Table of volume per atom and density for crystals that contain zinc

Calculations with PBE, run in the unnamed code, provide the volume per atom and density of the 8 crystals that contain zinc below. The calculations do not produce the mean atomic mass. The formula alone determines it.

| crystal | volume per atom (Å³) | density (g/cm³) | mean atomic mass (u) |
|---|---|---|---|
| Zn2CdO3 (P4mm) | 15.10 | 5.3 | 48.5 |
| Zr3ZnN2 (P6/mmm) | 15.94 | 6.4 | 61.2 |
| TaZn2B3 (P4/mmm) | 16.29 | 5.8 | 57.4 |
| ZnSn2N2 (P4mm) | 18.84 | 5.8 | 66.2 |
| EuZnAsF (P4/nmm) | 19.51 | 6.6 | 77.8 |
| ZnS (P4_2/mnm) | 21.22 | 3.8 | 48.7 |
| Zn4Se3S (P3m1) | 22.69 | 4.9 | 66.3 |
| Zn2CdSe3 (P3m1) | 25.55 | 5.2 | 80.0 |

A higher mean atomic mass generally goes along with a larger volume per atom in this table, although the trend is not strict. Zr3ZnN2 runs against this trend. Its mean atomic mass is higher than that of ZnS (61.2 u against 48.7 u), yet its volume per atom is smaller (15.94 Å³ against 21.22 Å³). Zn2CdSe3 shows the largest volume per atom in the table, at 25.55 Å³, while Zn2CdO3 shows the smallest volume per atom, at 15.10 Å³. A similar mean atomic mass does not mean a similar volume per atom: Zn2CdO3 has 48.5 u and 15.10 Å³, ZnS has 48.7 u and 21.22 Å³.